**Calculated distance to the site's neighbours and maximum gap near the Fermi level of aluminium-doped crystals**

For 14 aluminium-doped crystals, the distance to the site's neighbours and maximum gap near the Fermi level were calculated with GFN1-xTB using tblite. The results are given in the table.

```json
[
  {"crystal": "B3PN2", "crystal structure": "Cm", "defect": "Al-doped, cell of 36 atoms", "mean distance to neighbours (Å)": 1.763, "max. gap near the Fermi level (eV)": 1.5},
  {"crystal": "C", "crystal structure": "diamond", "defect": "Al-doped, cell of 54 atoms", "mean distance to neighbours (Å)": 1.782, "max. gap near the Fermi level (eV)": 5.1},
  {"crystal": "GaB4P2N3", "crystal structure": "R3m", "defect": "Al-doped, cell of 40 atoms", "mean distance to neighbours (Å)": 1.881, "max. gap near the Fermi level (eV)": 0.8},
  {"crystal": "GeC", "crystal structure": "P3m1", "defect": "Al-doped, cell of 30 atoms", "mean distance to neighbours (Å)": 2.046, "max. gap near the Fermi level (eV)": 2.8},
  {"crystal": "Si5SnC6", "crystal structure": "P3m1", "defect": "Al-doped, cell of 36 atoms", "mean distance to neighbours (Å)": 2.060, "max. gap near the Fermi level (eV)": 1.7},
  {"crystal": "SiC", "crystal structure": "I-4m2", "defect": "Al-doped, +0.5% biaxial strain in the (001) plane, cell of 32 atoms", "mean distance to neighbours (Å)": 2.064, "max. gap near the Fermi level (eV)": 1.8},
  {"crystal": "GeSiC2", "crystal structure": "R3m", "defect": "Al-doped, cell of 28 atoms", "mean distance to neighbours (Å)": 2.085, "max. gap near the Fermi level (eV)": 0.7},
  {"crystal": "Si5PbC6", "crystal structure": "P3m1", "defect": "Al-doped, cell of 36 atoms", "mean distance to neighbours (Å)": 2.132, "max. gap near the Fermi level (eV)": 2.1},
  {"crystal": "BP", "crystal structure": "–", "defect": "Al-doped, sheet, cell of 32 atoms", "mean distance to neighbours (Å)": 2.253, "max. gap near the Fermi level (eV)": 1.1},
  {"crystal": "BAs", "crystal structure": "–", "defect": "Al-doped, sheet, cell of 32 atoms", "mean distance to neighbours (Å)": 2.315, "max. gap near the Fermi level (eV)": 0.8},
  {"crystal": "MoSeS", "crystal structure": "P-6m2", "defect": "Al-doped, cell of 24 atoms", "mean distance to neighbours (Å)": 2.418, "max. gap near the Fermi level (eV)": 0.4},
  {"crystal": "Si7Ge3", "crystal structure": "Cm", "defect": "Al-doped, cell of 30 atoms", "mean distance to neighbours (Å)": 2.482, "max. gap near the Fermi level (eV)": 0.2},
  {"crystal": "Si5Ge7", "crystal structure": "P3m1", "defect": "Al-doped, cell of 36 atoms", "mean distance to neighbours (Å)": 2.504, "max. gap near the Fermi level (eV)": 0.2},
  {"crystal": "SiGe", "crystal structure": "wurtzite", "defect": "Al-doped, cell of 36 atoms", "mean distance to neighbours (Å)": 2.508, "max. gap near the Fermi level (eV)": 0.4}
]
```

The distance to the site's neighbours tends to decrease as the maximum gap near the Fermi level increases: crystals whose maximum gap near the Fermi level is larger mostly have a smaller distance to the site's neighbours. Compared with Al-doped GaB4P2N3, Al-doped Si5PbC6 has a larger maximum gap near the Fermi level (2.1 eV against 0.8 eV) and nevertheless a larger distance to the site's neighbours (2.132 Å against 1.881 Å). Likewise, the maximum gap near the Fermi level of Al-doped GeC (2.8 eV) is larger than that of Al-doped B3PN2 (1.5 eV), while the distance to the site's neighbours of Al-doped GeC (2.046 Å) is larger than that of Al-doped B3PN2 (1.763 Å). Al-doped SiGe has the largest distance to the site's neighbours of all entries, 2.508 Å, while Al-doped B3PN2 has the smallest distance to the site's neighbours, 1.763 Å.